**Crystals that contain lithium: mean nearest-neighbour distance, minimum optical phonon frequency, elastic constant C11 and maximum zone-centre phonon frequency without LO shift**

We run PET-OMat-S calculations in UPET 0.3.1 on 13 crystals that contain lithium and collect their mean nearest-neighbour distance, minimum optical phonon frequency, elastic constant C11 and maximum zone-centre phonon frequency without LO shift in the table below.

| crystal | structure | mean nearest-neighbour distance (Å) | min. optical phonon at Γ (cm⁻¹) | C11 (GPa) | max. phonon at Γ, no LO shift (cm⁻¹) |
|---|---|---|---|---|---|
| LiNd2AgSb4 | P-4m2 | 3.009 | 48.43 | 102.6 | 321.35 |
| LiAgAuSn | F-43m | 2.885 | 92.14 | 68.3 | 270.41 |
| Na2LiCuTe2 | P-6m2 | 2.857 | 47.01 | 77.4 | 411.78 |
| LiPd2Bi | P4/mmm | 2.830 | 82.35 | 88.8 | 363.51 |
| NaLiAg2Se2 | P4mm | 2.802 | 47.73 | 69.0 | 197.48 |
| Li4CuAuSb2 | R3m | 2.758 | 38.13 | 98.0 | 357.38 |
| LiAl2AuPd4 | R-3m | 2.586 | 80.53 | 187.8 | 450.25 |
| Li2VSe2 | P-4m2 | 2.560 | 98.98 | 45.8 | 365.79 |
| LiCl | wurtzite | 2.384 | 75.45 | 36.6 | 368.52 |
| Li2FeCoP2 | P-4m2 | 2.342 | 232.69 | 191.1 | 402.64 |
| LiCdAsO4 | I-4 | 1.840 | 119.41 | 69.1 | 762.18 |
| LiZnAsO4 | I-4 | 1.807 | 157.73 | 73.4 | 767.15 |
| Li2SiN2 | I4/mmm | 1.797 | 228.46 | 74.0 | 1235.93 |

Knowing the elastic constant C11 of a crystal here tells us little about its maximum zone-centre phonon frequency without LO shift. Li2FeCoP2 has the highest elastic constant C11 in the table, 191.1 GPa, and LiCl has the lowest, 36.6 GPa. LiAgAuSn and LiCdAsO4 have almost the same elastic constant C11, 68.3 GPa and 69.1 GPa, but their maximum zone-centre phonon frequency without LO shift differs clearly: 270.41 cm⁻¹ against 762.18 cm⁻¹.

We cannot tell from calculations of this kind whether each crystal here can actually be made, and some are known only on paper.